We compute the minimum direct gaps of 8 crystals of two elements with HSEsol, using the unnamed code, and collect the results in the table below. The geometries stem from an earlier relaxation at the r2SCAN level. The mean atomic mass column reflects the composition only and is not a result of the calculations.

| crystal | structure | minimum direct gap (eV) | mean atomic mass (u) |
|---|---|---|---|
| Si3Sn | P3m1 | 0.648 | 50.74 |
| Al2Ru | Fddd | 1.734 | 51.68 |
| Nb2O5 | I4/mmm | 2.299 | 37.97 |
| Cs2O | R-3m | 2.492 | 93.94 |
| ZnS | P6_3mc | 3.261 | 48.72 |
| ZnS | wurtzite | 3.296 | 48.72 |
| Nb2O5 | Pmmn | 4.461 | 37.97 |
| CaF2 | fluorite | 9.574 | 26.02 |

CaF2 has the largest minimum direct gap in the table (9.574 eV), and Si3Sn has the smallest minimum direct gap (0.648 eV). A larger minimum direct gap mostly goes with a lower mean atomic mass in this set. One exception is Cs2O: its minimum direct gap is larger than that of Si3Sn (2.492 eV against 0.648 eV), yet its mean atomic mass is higher (93.94 u against 50.74 u).